Computed band gaps for crystals that contain oxygen

For this sheet I ran PBE calculations in CP2K on 11 crystals that contain oxygen. The table gives the resulting band gaps. All structures were first relaxed with PBEsol, and I used them as they were. The mean atomic mass is not a result of my calculations. It follows directly from the formula.

| crystal | structure | mean atomic mass (u) | band gap (eV) |
|---|---|---|---|
| TiPbSeO2 | Pmm2 | 73.21 | 0.0 |
| RhAgO2 | R-3m | 60.69 | 0.0 |
| ZrHfO4 | R-3m | 55.62 | 3.6 |
| SrCoCO2 | P4/mmm | 38.11 | 0.0 |
| TaNbV2O8 | P-4m2 | 41.98 | 0.0 |
| ZrHf2TiO8 | Pm | 52.01 | 3.1 |
| ZrHf3O8 | C222 | 62.89 | 4.3 |
| Ga2CO | R3m | 41.86 | 0.0 |
| MgN2O6 | Pa-3 | 16.48 | 3.9 |
| Si3GeO8 | Immm | 23.74 | 3.7 |
| HfSiO4 | I4_1md | 45.10 | 3.4 |

Split into two groups, the table gives a mean band gap of 3.6 eV for the 4 crystals that contain hafnium and 1.1 eV for all others. The band gap and the mean atomic mass do not appear to be related in any clear way here.